**Computed density of states near the Fermi level and work function of single layers that contain sulfur**

The table below lists the density of states near the Fermi level and work function of 11 single layers that contain sulfur. All values were calculated with LDA in VASP. All structures were first relaxed with PBE+D3(BJ). Only then were the listed properties calculated, with a different method.

```
crystal,DOS within 0.2 eV of the Fermi level (states/eV per atom),work function (eV)
Ta2WS6,0.549,6.140
FeS,0.515,5.060
Hf3TaSe5S3,0.297,5.346
NbS2,0.846,6.292
HfNbS4,0.411,5.611
ReMoS4,0.507,4.744
TaSn2SeS5,0.212,6.032
NbWS4,0.470,6.133
ReWMo2S8,0.538,4.288
MnS2,0.464,6.000
TiVS4,0.599,5.803
```

In this table the work function and the density of states near the Fermi level show no clear relation to each other. The density of states near the Fermi level ranges from 0.212 states/eV per atom for TaSn2SeS5 to 0.846 states/eV per atom for NbS2.